Using the unnamed code at the PBEsol level, we have calculated the defect formation energy, maximum shift of a host atom and gap between filled and empty levels of 11 point defects in crystals that contain beryllium. The results are collected in the table below.

```
crystal      crystal structure                                             defect  defect formation energy (eV)  max. shift of a host atom (Å)  gap between filled and empty levels (eV)
BeSnAsP                     Cc                       As vacancy, cell of 31 atoms                         1.934                           0.40                                     0.000
ZnBe2Cd3Te6                 P1  Zn-on-Cd antisite (site 1 of 3), cell of 36 atoms                        -0.056                           0.15                                     1.366
Zn2BeTeSe2                P3m1                Zn-on-Te antisite, cell of 24 atoms                         4.135                           0.13                                     0.178
Be4CdSe2S3                 R3m   Se-on-S antisite (site 1 of 3), cell of 40 atoms                         0.475                           0.09                                     2.117
BeTe                  wurtzite                       Be vacancy, cell of 47 atoms                         2.122                           0.10                                     0.000
Zn3Be2SeS4                 R3m   Se-on-S antisite (site 2 of 4), cell of 40 atoms                         0.612                           0.10                                     2.092
BeCd3Se2S2                Cmm2                   F interstitial, cell of 33 atoms                        -1.836                           2.03                                     0.000
BeCdGe2As4                 I-4                  Li interstitial, cell of 33 atoms                        -0.212                           0.15                                     0.000
Zn5Be2Se3S4                R3m                  Zn interstitial, cell of 57 atoms                         3.546                           0.20                                     0.000
BeO                   P4_2/mnm                        O vacancy, cell of 31 atoms                         1.780                           0.06                                     4.492
KBe2BO3F2                  R32                        B vacancy, cell of 35 atoms                        11.717                           0.36                                     0.132
```

A larger gap between filled and empty levels is, for the most part, accompanied by a smaller maximum shift of a host atom. The Zn-on-Cd antisite in ZnBe2Cd3Te6 and the Be vacancy in BeTe run counter to this tendency. The gap between filled and empty levels of the Zn-on-Cd antisite in ZnBe2Cd3Te6 (1.366 eV) exceeds that of the Be vacancy in BeTe (0.000 eV), whereas the maximum shift of a host atom of the Zn-on-Cd antisite in ZnBe2Cd3Te6 (0.15 Å) is larger than that of the Be vacancy in BeTe (0.10 Å). Only neutral defects are considered, and their energies correspond to atoms being exchanged with the pure elements.